### Tellurium vacancies: outward shift of the neighbours and maximum shift of a host atom

For 9 tellurium vacancies, the outward shift of the neighbours and maximum shift of a host atom listed here were obtained from calculations with PET-OMat-S, carried out in UPET.

| crystal | crystal structure | defect | mean outward shift of neighbours (Å) | max. shift of a host atom (Å) |
|---|---|---|---|---|
| Ge4SnTe4S | R3m | Te vacancy (site 1 of 4), cell of 29 atoms | 0.18 | 1.7 |
| Zn2CdTe2S | Cm | Te vacancy (next to 1 Cd and 3 Zn), cell of 35 atoms | −0.15 | 1.5 |
| Mg3Cd3Te5Se | P3m1 | Te vacancy (site 1 of 5), cell of 35 atoms | −0.44 | 1.2 |
| Cd5HgTe6 | P3m1 | Te vacancy (site 5 of 6), cell of 35 atoms | −0.06 | 0.9 |
| SnTe | rock salt | Te vacancy, cell of 31 atoms | −0.23 | 0.7 |
| GeBiSbTe4 | – | Te vacancy (next to 3 Ge), sheet, cell of 27 atoms | 0.35 | 0.3 |
| InBi2SbTe6 | – | Te vacancy (site 5 of 6), sheet, cell of 19 atoms | 0.00 | 0.2 |
| Pt3Te4Se2 | Cm | Te vacancy (site 3 of 4), cell of 26 atoms | 0.06 | 0.1 |
| MnBiSbTe4 | – | Te vacancy (next to 3 Sb), sheet, cell of 27 atoms | −0.08 | 0.1 |

Taking separately the 3 crystals that contain antimony, one obtains a mean maximum shift of a host atom of 0.2 Å. The remaining crystals give 1.0 Å. For the crystals listed, knowledge of the outward shift of the neighbours gives little indication of the maximum shift of a host atom.